Results for films with (001) faces: band gap and ionisation energy

The table below lists the band gap and ionisation energy of 13 films with (001) faces, all calculated with HSE06@PBE in GPAW 26.7.0. Before these calculations, the structures had been relaxed with another method, PBEsol.

```
crystal      crystal structure              film  band gap (eV)  ionisation energy (eV)
SiO2(001)               rutile             5.4 Å            6.3                     9.3
ZnWO4(001)                P2/c             7.4 Å            3.9                     8.9
HfO2(001)               P2_1/c             7.8 Å            6.1                     8.5
RbF(001)             rock salt            14.0 Å            6.8                     7.5
TeO2(001)             P4_32_12             7.4 Å            4.5                     7.0
CsCl(001)            rock salt             6.9 Å            5.9                     6.8
PtI2(001)               P2_1/c            13.6 Å            1.2                     6.4
CaMgO4(001)             P2_1/c             7.7 Å            4.9                     6.0
ZrHfO4(001)               P2_1             5.2 Å            4.4                     5.8
ZnP2(001)             P4_12_12            13.8 Å            2.2                     5.5
CsSbO2(001)               C2/c             4.7 Å            3.6                     5.2
Si(001)                   C2/m  17.3 Å, H-capped            1.4                     5.2
NaSb(001)               P2_1/c            16.4 Å            1.2                     3.7
```

Crystals with a larger band gap tend to have a higher ionisation energy as well, although the trend is not strict. Look at CsCl(001) and ZnWO4(001) to see that the rule is not strict: CsCl(001) has a larger band gap (5.9 eV against 3.9 eV), but a lower ionisation energy (6.8 eV against 8.9 eV). The ionisation energy is highest for SiO2(001) (9.3 eV) and lowest for NaSb(001) (3.7 eV).